**Crystals of space group Pnma: Young's modulus, bulk modulus, Poisson's ratio and transverse speed of sound**

The table lists Young's modulus, bulk modulus, Poisson's ratio and transverse speed of sound for 7 crystals of space group Pnma, calculated with PBEsol in the unnamed code.

| crystal | Young's modulus (GPa) | bulk modulus (GPa) | Poisson's ratio | transverse speed of sound (km/s) |
|---|---|---|---|---|
| LaYSe3 | 61.65 | 57.47 | 0.321 | 2.033 |
| ZrO2 | 67.17 | 117.85 | 0.405 | 2.711 |
| BaZrS3 | 79.74 | 55.30 | 0.260 | 2.628 |
| LaScSe3 | 81.06 | 65.49 | 0.294 | 2.360 |
| Y2O3 | 192.72 | 157.64 | 0.296 | 3.524 |
| Lu3NbO7 | 203.21 | 145.67 | 0.268 | 3.016 |
| ScTa3O9 | 215.95 | 147.05 | 0.255 | 3.187 |

In most pairs, the crystal with the higher bulk modulus also has the higher transverse speed of sound. The tendency does not hold for LaYSe3 and BaZrS3. The bulk modulus of LaYSe3 is higher, at 57.47 GPa against 55.30 GPa, but its transverse speed of sound is lower: 2.033 km/s against 2.628 km/s. A mean bulk modulus of 142.05 GPa holds for the 4 crystals that contain oxygen, compared with 59.42 GPa for the others. Y2O3 tops the table in bulk modulus with 157.64 GPa, while BaZrS3 comes last with 55.30 GPa.